### Crystals of space group Cmmm and their calculated minimum optical phonon frequency and minimum direct gap

Calculated values of the minimum optical phonon frequency and minimum direct gap for 8 crystals of space group Cmmm are summarized below. The calculations used PBEsol as implemented in the unnamed code.

```
crystal     min. optical phonon at Γ (cm⁻¹)  minimum direct gap (eV)
AuBiF4                              −240.46                     0.41
HfTi2Pb3O9                          −177.04                     2.11
TaSbO4                              −190.44                     0.90
Ba3Ti2SnO9                          −229.02                     2.43
Ge3PbO8                               90.53                     0.29
SrZn2O3                             −118.01                     1.27
RbKAl2Cl8                            −58.21                     3.63
Bi4TeSO4                             −35.83                     1.19
```

No systematic connection between the minimum direct gap and the minimum optical phonon frequency is apparent in these results.

The table reports imaginary phonon frequencies as negative values. Any such value implies that the structure is unstable in its present form. Calculations of this kind do not show whether all of these crystals can be made, and some of them exist only on paper.